## Results for crystals that contain aluminium: minimum direct gaps

We start with 8 crystals that contain aluminium. Their minimum direct gaps were calculated with PBEsol in GPAW 26.7.0, and the table shows the results. Keep in mind that a different method, LDA, was used to relax the crystal structures before these calculations were done. Unlike the other columns, the mean atomic mass needs no calculation of this kind, since it is fixed by the formula.

```
crystal     structure  mean atomic mass (u)  minimum direct gap (eV)
AlGa2In3N6       P31m                  49.6                     0.68
InAlN2           P3m1                  42.5                     0.70
GaAlAs2          P3m1                  61.6                     0.89
InAlN2            R3m                  42.5                     0.89
AlIn3B2N6        P31m                  39.8                     0.90
YAlGa2N4           Pm                  38.9                     2.23
Al3B5N8            Cm                  15.4                     2.73
Al2GaInO6          R3                  33.5                     3.31
```

As a rule, though not without exceptions, the crystals whose mean atomic mass is higher have a smaller minimum direct gap. GaAlAs2 and InAlN2 (P3m1) are an example that does not fit. Although the mean atomic mass of GaAlAs2 is higher (61.6 u, versus 42.5 u for InAlN2 (P3m1)), its minimum direct gap is larger (0.89 eV, versus 0.70 eV). The minimum direct gap ranges from 0.68 eV for AlGa2In3N6 up to 3.31 eV for Al2GaInO6.